### Films that contain tin, computed mean nearest-neighbour distance and work function

The table lists the mean nearest-neighbour distance and work function of 19 films that contain tin, calculated with PBEsol in VASP.

```
crystal            crystal structure                     film  mean nearest-neighbour distance (Å)  work function (eV)
Zn2Ni3Sn2(001)                  C2/m                    9.4 Å                                2.444               4.365
LaSn3(111)                Cu3Au type                   10.9 Å                                3.206               3.661
Al2Sn2BrN4Cl(100)                  –   7 Å, Cl at the surface                                1.985               5.400
CuAgAu2Sn2(001)                 Immm                   13.5 Å                                2.761               4.562
In6Sn(110)                      C2/m                    9.7 Å                                3.133               3.942
Y2Pd3Sn3(111)                      –  11 Å, Pd at the surface                                2.783               3.166
Ni4Au2SiSn(110)                    –   9 Å, Si at the surface                                2.457               5.112
SiSn2As3(110)                      –  12 Å, Si at the surface                                2.658               4.897
SnAs(110)                          –  12 Å, Sn at the surface                                2.750               4.526
Y2Sn3Pb3(111)                      –  11 Å, Pb at the surface                                3.141               3.782
YSn3(111)                          –  11 Å, Sn at the surface                                3.138               3.922
RuSn2(101)                    I4/mcm                    4.2 Å                                2.642               4.514
LiMgPtSn(110)                  F-43m                    6.8 Å                                2.701               4.033
CoSn(10-10)                   P6/mmm                   10.5 Å                                2.537               4.378
Cs2BaZn6Sn6(100)                   –   7 Å, Cs at the surface                                2.876               3.569
Al3Ga5Au5Sn2(110)                  –  11 Å, Sn at the surface                                2.580               4.369
AuSn(110)                  CsCl type                    7.4 Å                                2.966               4.477
RhSn(001)                      P2_13                    5.1 Å                                2.625               4.463
InAu2SnBi2(11-20)                R3m                    7.1 Å                                2.844               4.284
```

In most cases, the mean nearest-neighbour distance is smaller where the work function is larger. CuAgAu2Sn2(001) has a larger work function than Zn2Ni3Sn2(001) (4.562 eV against 4.365 eV). Its mean nearest-neighbour distance is nevertheless larger: 2.761 Å against 2.444 Å. Range of the mean nearest-neighbour distance: from 1.985 Å for Al2Sn2BrN4Cl(100) to 3.206 Å for LaSn3(111).